For this report, 7 crystals with the rock-salt structure that contain sulfur were studied. Their density, band gap and lattice parameter a, as calculated with PBE+D3(BJ) in GPAW 26.7.0, are shown in the table. Unlike the other columns, the mean atomic mass was not calculated in the runs but simply worked out from the formula.

| crystal | density (g/cm³) | band gap (eV) | mean atomic mass (u) | a (Å) |
|---|---|---|---|---|
| LaS | 5.76 | 0.000 | 85.5 | 5.8206 |
| BaS | 4.34 | 2.124 | 84.7 | 6.3766 |
| InS | 5.54 | 0.000 | 73.4 | 5.6052 |
| CdS | 6.05 | 0.234 | 72.2 | 5.4135 |
| SrS | 3.70 | 2.480 | 59.8 | 5.9902 |
| GaS | 4.82 | 0.000 | 50.9 | 5.1971 |
| CaS | 2.67 | 2.318 | 36.1 | 5.6400 |

When the crystals are compared, those with a larger band gap usually show a lower density, though there may be exceptions. An exception is CdS: its band gap is larger than that of InS (0.234 eV against 0.000 eV), yet its density is higher (6.05 g/cm³ against 5.54 g/cm³). The series CaS 2.318 eV, SrS 2.480 eV, BaS 2.124 eV changes only one element, which moves down a group of the periodic table. The band gap does not change in a single direction along it.